## Calculated formation energy, density, Fermi velocity and volume per atom of crystals that contain tin

The formation energy, density, Fermi velocity and volume per atom in this table were calculated for 11 crystals that contain tin with LDA. The calculations were run in VASP. Densities from LDA are usually slightly too high, because the volumes it gives are slightly smaller than measured.

| crystal | structure | formation energy (eV/atom) | density (g/cm³) | mean Fermi velocity (×10⁵ m/s) | volume per atom (Å³) |
|---|---|---|---|---|---|
| ScPd2Sn | Heusler | −0.93 | 9.36 | 4.9 | 16.70 |
| Ce3Sn | Cu3Au type | −0.35 | 9.02 | 1.3 | 24.81 |
| Ag3Sn | Fm-3m | 0.00 | 10.37 | 11.7 | 17.71 |
| NiAu2Sn | Heusler | 0.03 | 14.72 | 6.5 | 16.11 |
| Co2AuSn | P4/mmm | 0.06 | 13.17 | 1.9 | 13.67 |
| SnPbAs2 | P-6m2 | 0.08 | 6.84 | 7.0 | 28.89 |
| Au3Sn | P-6m2 | 0.09 | 15.99 | 11.3 | 18.42 |
| CoCuAgSn | F-43m | 0.16 | 10.21 | 4.7 | 14.20 |
| SiGeSn2 | R3m | 0.17 | 5.17 | 4.8 | 27.13 |
| SnPb3 | P3m1 | 0.27 | 8.03 | 4.4 | 38.27 |
| Sn3C | P3m1 | 0.56 | 6.72 | 6.1 | 22.75 |

SnPb3 shows the largest volume per atom in the table (38.27 Å³), while the smallest belongs to Co2AuSn (13.67 Å³). Crystals with a larger volume per atom mostly have a lower density.

For Au3Sn (volume per atom 18.42 Å³, density 15.99 g/cm³) and CoCuAgSn (volume per atom 14.20 Å³, density 10.21 g/cm³), the tendency fails: the larger volume per atom belongs to Au3Sn, yet its density is higher. The higher density of Au3Sn compared with CoCuAgSn comes from its mean atomic mass, 177.4 u against 87.3 u. This outweighs the larger volume per atom of Au3Sn, since density is simply mean atomic mass over volume per atom. Averaged over the 3 crystals that contain gold, the volume per atom is 16.07 Å³, compared with 23.81 Å³ for the rest.